Crystals that contain oxygen: band gaps

For this exercise we computed the band gaps of 8 crystals that contain oxygen with HSE06, using VASP 6.6.1, and collected the results in the following table. The structures entering these calculations come from an earlier relaxation with PBEsol. The mean atomic mass is included for comparison. It follows from the formula rather than from any calculation.

| crystal | band gap (eV) | mean atomic mass (u) |
|---|---|---|
| NaRhO2 (R-3m) | 3.24 | 39 |
| AgBO2 (P2_1/c) | 2.72 | 38 |
| Ti2GaCuO6 (R3) | 2.11 | 32 |
| NaO (P6_3/mmc) | 3.88 | 19 |
| BiPO4 (I4_1/a) | 5.05 | 51 |
| BaSrMn2O6 (P-6m2) | 2.66 | 43 |
| SiGeO4 (I4_1md) | 5.07 | 27 |
| RbNaO (P4/nmm) | 2.03 | 41 |

For this set of crystals, the mean atomic mass neither rises nor falls in any recognisable way with the band gap. The band gap is largest for SiGeO4, at 5.07 eV, and smallest for RbNaO, at 2.03 eV.